For 13 crystals that contain selenium, the minimum direct gap and density were calculated with PBEsol. The calculations were performed with VASP 6.6.1, and the results are collected in the table.

| crystal | minimum direct gap (eV) | density (g/cm³) |
|---|---|---|
| Ca8MgCdSe10 (P3m1) | 1.2 | 3.45 |
| Li2ZnGeSe2S2 (Fmm2) | 1.2 | 3.70 |
| Si3GeSeN4O (P1) | 3.6 | 3.91 |
| CuSbSe2O8 (Pm) | 0.6 | 4.52 |
| Sr5Se4O (I4/mmm) | 1.7 | 4.63 |
| Al3InSe6 (Cm) | 1.0 | 4.78 |
| Mg4Cd4Te7Se (P3m1) | 1.1 | 4.78 |
| Be2Cd2TeSe3 (P3m1) | 1.1 | 5.32 |
| Ba4GeTe4Se (R3m) | 0.7 | 5.36 |
| Zn4TeSe3 (Pmm2) | 0.9 | 5.48 |
| Zr3HfSe8 (P1) | 0.6 | 6.64 |
| Pb4Se3S (P-6m2) | 1.0 | 6.69 |
| ZnPb3Te2Se2 (R3m) | 0.6 | 8.09 |

- Where the minimum direct gap is larger, the density is mostly lower.
- One deviation from the trend is found when Pb4Se3S is compared with CuSbSe2O8: with a larger minimum direct gap (1.0 eV against 0.6 eV), Pb4Se3S nevertheless has a density that is higher (6.69 g/cm³ against 4.52 g/cm³).
- The density ranges from 3.45 g/cm³ for Ca8MgCdSe10 to 8.09 g/cm³ for ZnPb3Te2Se2.